Table of density of states near the Fermi level and formation energy for crystals of space group Amm2 that contain silicon

Each row of the table is one of 7 crystals of space group Amm2 that contain silicon. The columns give the density of states near the Fermi level and formation energy. All entries were obtained with PBEsol in SIESTA.

\begin{tabular}{lrr}
\hline
crystal & DOS within 0.2 eV of the Fermi level (states/eV per atom) & formation energy (eV/atom) \\
\hline
Ta2Si3Ge & 0.278 & -0.44 \\
TaVSi4 & 0.556 & -0.39 \\
TiTaSi4 & 0.430 & -0.54 \\
TiPtSi4 & 0.518 & -0.34 \\
ZrTaSi4 & 0.443 & -0.57 \\
SrTiSi2Sn2 & 0.688 & -0.06 \\
HfTiSi4 & 0.229 & -0.67 \\
\hline
\end{tabular}

The formation energy ranges from -0.67 eV/atom for HfTiSi4 to -0.06 eV/atom for SrTiSi2Sn2. The table shows a tendency. A higher density of states near the Fermi level usually comes with a higher formation energy. ZrTaSi4 does not fit this pattern when set beside Ta2Si3Ge. Its density of states near the Fermi level is higher, 0.443 states/eV per atom against 0.278 states/eV per atom. Its formation energy is lower, -0.57 eV/atom against -0.44 eV/atom.